Change in volume per atom and distance to the site's neighbours across a set of point defects in crystals that contain tin

We calculated the change in volume per atom and distance to the site's neighbours of 15 point defects in crystals that contain tin with LDA, running the calculations in CP2K. The table gathers the results.

| crystal | crystal structure | defect | change in volume (%) | mean distance to neighbours (Å) |
|---|---|---|---|---|
| SiGe6Sn5 | P3m1 | 16.7% As | 1.253 | 2.4770 |
| Si3Ge5Sn3C | P3m1 | 6.67% Al | 0.550 | 2.4579 |
| GeSnO4 | I-4m2 | Bi-doped, cell of 30 atoms | 3.504 | 2.1530 |
| Si3Ge4Sn | Amm2 | 25% Sb, +2.4% biaxial strain in the (001) plane | 3.010 | 2.6454 |
| ZnSnAs2 | I-42d | 6.25% S | 0.228 | 2.5081 |
| TiSnS4 | C2/m | 25% Ga | -0.509 | 2.4545 |
| Ge2Sn3 | Cm | 25% Si | -1.262 | 2.9352 |
| SnS2 | CdI2 type | Se-doped, cell of 27 atoms | 0.969 | 2.6597 |
| TiSnSe4 | P2/m | Sb-doped, cell of 24 atoms | 0.394 | 2.7369 |
| Si5Sn3 | P3m1 | B-doped, cell of 32 atoms | -2.720 | 2.2085 |
| CuSn3O4 | P4mm | 8.33% Al | 1.055 | 1.8236 |
| Ca2SnP2Cl2 | Pm | 12.5% Si | 0.913 | 2.4090 |
| SiSn2C | P-4m2 | Bi-doped, cell of 32 atoms | 1.320 | 2.5126 |
| Si3Sn5 | Cm | 10% C | -8.765 | 2.2630 |
| Si3Ge2SnC2 | Pmm2 | Sb-doped, +3% biaxial strain in the (001) plane, cell of 32 atoms | 1.402 | 2.6123 |

It is worth checking whether distance to the site's neighbours and change in volume per atom are related. In this table they show no clear connection. The largest distance to the site's neighbours belongs to Ge2Sn3 with 25% Si (2.9352 Å), the smallest to CuSn3O4 with 8.33% Al (1.8236 Å).